**Results for crystals that contain nickel: volume per atom, density, density of states near the Fermi level and formation energy**

I've put the volume per atom, density, density of states near the Fermi level and formation energy of 9 crystals that contain nickel into the table below. The figures come from vdW-DF-cx calculations run in SIESTA.

```
crystal,volume per atom (Å³),density (g/cm³),DOS within 0.2 eV of the Fermi level (states/eV per atom),formation energy (eV/atom)
Zn3In2Ni3 (Pmm2),14.3,8.72,0.511,-0.04
Ni2Ru3 (P4/mmm),12.3,11.31,1.338,0.17
SrTiNi2Sb2 (R3m),21.0,6.55,0.253,-0.60
Al3Ni2 (P4/mmm),12.9,5.09,0.418,-0.51
V2MnNi (P4/mmm),11.7,7.63,1.288,-0.16
Ni3Ag3Sn2 (Amm2),15.5,9.85,0.601,0.10
Ni5AgSn2 (Amm2),13.5,9.81,0.660,-0.02
NiPdIr2Ge4 (Pm),15.4,11.36,0.249,-0.31
NiIrGe2 (P2_1/m),14.8,11.10,0.303,-0.26
```

- The volume per atom is largest for SrTiNi2Sb2, at 21.0 Å³, and smallest for V2MnNi, at 11.7 Å³.
- Broadly, the larger the volume per atom, the lower the density of states near the Fermi level, though the rule is not strict.
- The trend breaks down for Ni3Ag3Sn2 and Al3Ni2. Although Ni3Ag3Sn2 has the larger volume per atom of the two (15.5 Å³ and 12.9 Å³), its density of states near the Fermi level is higher than that of Al3Ni2 (0.601 states/eV per atom and 0.418 states/eV per atom).